Let's look at 16 crystals that contain titanium. We use MACE with MACE-MPA-0 to calculate their formation energies, and the table sums them up. The mean atomic mass in the table doesn't come from the calculations. We get it straight from the formula.

```
crystal     structure  formation energy (eV/atom)  mean atomic mass (u)
CaTi4O8          R-3m                     -3.1263                    28
TiGeO4          F-43m                     -2.4647                    31
Ca2Ti2S3O3       Fmm2                     -2.4006                    32
BaCaTi2O6        Pmm2                     -3.2397                    37
TiAl3Cu          P3m1                     -0.1369                    38
HfTi2O6            C2                     -3.2706                    41
Zr2HfTiO8        Pmm2                     -3.3550                    45
SrCaTiPtO6        I-4                     -2.4721                    47
BaSrTiSnO6   P4_2/mmc                     -2.7978                    49
KLaHfTiO6       F-43m                     -3.2517                    50
TiTaNb2C4        P3m1                     -0.2496                    58
Hf3TiO8          Immm                     -3.5580                    59
ZrTiPb2O6       Fm-3m                     -2.4900                    65
YTiGe          P4/nmm                     -0.7179                    70
HfTiPb2O6        P4mm                     -2.5961                    74
Hf3TiGe4         Cmmm                     -0.5451                   109
```

In this table, formation energy and mean atomic mass don't track each other in any clear way. If we split the table, the 12 crystals that contain oxygen average -2.9186 eV/atom in formation energy, while the rest average -0.4124 eV/atom. TiGeO4 and ZrTiPb2O6 have almost the same formation energy, -2.4647 eV/atom and -2.4900 eV/atom, but their mean atomic mass differs clearly: 31 u against 65 u. The formation energy runs from -3.5580 eV/atom for Hf3TiO8 up to -0.1369 eV/atom for TiAl3Cu.